Gap between filled and empty levels and maximum shift of a host atom of silicon interstitials

The gap between filled and empty levels and maximum shift of a host atom of 6 silicon interstitials follow. They were calculated with VASP, using PBEsol.

```
crystal   crystal structure                                                                    defect  gap between filled and empty levels (eV)  max. shift of a host atom (Å)
Si5Ge6Sn               Pmm2                                         Si interstitial, cell of 25 atoms                                       0.0                           0.23
HfSiS                P4/nmm  Si interstitial, −1% biaxial strain in the (001) plane, cell of 25 atoms                                       0.0                           0.32
Si4Ge5Sn              I-4m2                                         Si interstitial, cell of 31 atoms                                       0.0                           0.17
YScSi2O7                 C2                                         Si interstitial, cell of 34 atoms                                       1.4                           1.26
SiGeO4                 P2_1                                         Si interstitial, cell of 25 atoms                                       1.6                           2.16
SiO2                     C2                                         Si interstitial, cell of 25 atoms                                       2.9                           1.50
```

The gap between filled and empty levels and the maximum shift of a host atom tend to rise together. A larger gap between filled and empty levels usually comes with a larger maximum shift of a host atom. Compare the Si interstitial in SiO2 and the Si interstitial in SiGeO4. The gap between filled and empty levels of the Si interstitial in SiO2 is larger: 2.9 eV against 1.6 eV. But its maximum shift of a host atom is smaller: 1.50 Å against 2.16 Å. Crystals that contain oxygen: 3 entries, mean gap between filled and empty levels 2.0 eV. All others: mean gap between filled and empty levels 0.0 eV.